The table lists 15 crystals that contain cobalt. For each one it gives the density of states near the Fermi level and volume per atom. All values were calculated with LDA in GPAW.

```
crystal         structure  DOS within 0.2 eV of the Fermi level (states/eV per atom)  volume per atom (Å³)
BaCo2As2           I4/mmm                                                      0.970                  18.3
CoSb            NiAs type                                                      0.601                  15.7
HfCo            CsCl type                                                      1.009                  14.6
CoWSi        half-Heusler                                                      1.358                  13.6
InTlCo4             P-6m2                                                      1.815                  13.2
Ta3Co3Si2Ge           P-6                                                      0.772                  13.0
Al3Co2Ag           P4/mmm                                                      0.498                  12.5
CoPd                 R-3m                                                      1.072                  12.4
Al2Co                Cmmm                                                      0.411                  12.2
Al3CoNiIr            P3m1                                                      0.637                  12.0
Co3Au          Cu3Au type                                                      1.087                  11.9
Mn2Co4SiSb           R-3m                                                      0.766                  11.5
TiCo4Mo             F-43m                                                      1.672                  11.4
TaNbCo6            P4/mmm                                                      0.960                  11.3
LiCo2Si           Heusler                                                      0.606                   9.7
```

The density of states near the Fermi level and the volume per atom show no clear link in this table. BaCo2As2 has the largest volume per atom in the table, at 18.3 Å³. LiCo2Si has the smallest, at 9.7 Å³. BaCo2As2 and TaNbCo6 nearly match in density of states near the Fermi level (0.970 states/eV per atom and 0.960 states/eV per atom). Their volume per atom values, 18.3 Å³ and 11.3 Å³, are far apart.